This section reports calculated lattice parameter a and lattice parameter b for 8 crystals of space group P2/m that contain sulfur. All values were obtained with rVV10 as implemented in VASP.

```
crystal     a (Å)  b (Å)
ZrPt3Se4S4  6.263  3.713
HfPdS4      5.664  3.645
NbPt3Se4S4  6.318  3.661
Pt3SnSe4S4  6.483  3.744
HfPtSe2S2   6.008  3.728
PtWSe2S2    5.617  3.504
ZrPdS4      5.662  3.668
IrOsS4      5.026  3.535
```

Crystals with a larger lattice parameter a tend to have a larger lattice parameter b as well, although the relation is not strict. The tendency does not hold for NbPt3Se4S4 and HfPtSe2S2: with 6.318 Å the lattice parameter a of NbPt3Se4S4 is larger than the 6.008 Å of HfPtSe2S2, while the lattice parameter b of NbPt3Se4S4, 3.661 Å, is smaller than that of HfPtSe2S2, 3.728 Å.

At the two ends of the range in lattice parameter a are IrOsS4, with 5.026 Å, and Pt3SnSe4S4, with 6.483 Å. Averaged over the 5 crystals that contain selenium, the lattice parameter a is 6.138 Å. For the others, the average is 5.451 Å.